Films that contain tellurium: electron affinity, ionisation energy and minimum direct gap

The following table contains the electron affinity, ionisation energy and minimum direct gap of 16 films that contain tellurium. All values are calculated, using PBEsol in SIESTA. Structural relaxation was carried out separately, with PBE, before the present calculations.

```
crystal,crystal structure,film,electron affinity (eV),ionisation energy (eV),minimum direct gap (eV)
In2TeS(100),Pmn2_1,6.4 Å,4.90,5.31,0.454
AgInTe2(11-20),R3m,7.0 Å,4.51,5.01,0.542
AuGe2SbTe5(11-20),P3m1,8.6 Å,4.30,4.64,0.393
PtBiTe(001),P2_13,6.8 Å,4.28,4.56,0.325
Ge2SnTe2Se(11-20),P3m1,6.3 Å,4.27,4.92,0.861
LaSbTe(100),P4/nmm,8.8 Å,4.16,4.34,0.213
Ge2BiSbTe5(010),Cm,12.3 Å,4.07,4.74,0.670
CdTe(10-10),P3_221,5.3 Å,4.06,5.12,1.093
Ge2TeS(010),Cm,8.1 Å,3.99,4.92,1.093
GeSn2Te2Se(11-20),P3m1,8.7 Å,3.98,4.75,0.838
Zn4CdTeS4(010),R3m,6.0 Å,3.62,5.68,2.066
ZnCd4Te5(100),Imm2,6.9 Å,3.61,5.26,1.651
MgZn4Te4Se(100),Imm2,8.7 Å,3.52,5.38,1.861
BeTe(11-20),wurtzite,8.0 Å,3.17,5.69,2.517
Mg4TeSe3(11-20),R3m,4.3 Å,2.99,6.07,3.196
Ca4TeCI2(010),C2/m,8.3 Å,1.65,2.85,1.203
```

In most cases, a crystal with a larger electron affinity has a smaller minimum direct gap. AgInTe2(11-20) and LaSbTe(100) run against this tendency. AgInTe2(11-20) has the larger electron affinity of the two (4.51 eV against 4.16 eV), yet its minimum direct gap is larger (0.542 eV against 0.213 eV). The comparison of Zn4CdTeS4(010) with Ca4TeCI2(010) gives one more exception. Zn4CdTeS4(010) has the larger electron affinity (3.62 eV, against 1.65 eV for Ca4TeCI2(010)), while its minimum direct gap of 2.066 eV is nonetheless larger than the 1.203 eV found for Ca4TeCI2(010).